**Electron affinity and minimum direct gap in films that contain aluminium, calculated values**

The table lists the electron affinity and minimum direct gap of 10 films that contain aluminium, calculated with PBEsol in GPAW 26.7.0.

```
crystal,crystal structure,film,electron affinity (eV),minimum direct gap (eV)
AlGa2P3(11-20),P3m1,3.9 Å,3.697,2.18
NbAlO4(100),P2_1,14.6 Å,5.165,2.39
Al2B3N5(100),C2,9.4 Å,2.180,3.58
AlInSbAs(11-20),P3m1,13.0 Å,4.151,0.78
Al2GaInSb4(010),Cm,11.0 Å,4.226,0.71
LiAlS2(11-20),P3m1,7.5 Å,3.501,2.71
AlIn2Cu3O6(100),–,"14 Å, O at the surface",5.550,0.19
AlBAsN(11-20),R3m,6.5 Å,3.868,1.27
ScAlP2(11-20),P3m1,4.0 Å,3.627,1.79
VAlC2(11-20),P6_3mc,8.2 Å,4.122,0.43
```

In most cases, a crystal with a larger minimum direct gap has a smaller electron affinity. NbAlO4(100) runs against this: its minimum direct gap is larger than that of AlBAsN(11-20) (2.39 eV against 1.27 eV), yet its electron affinity is larger (5.165 eV against 3.868 eV). The minimum direct gap ranges from 0.19 eV for AlIn2Cu3O6(100) to 3.58 eV for Al2B3N5(100).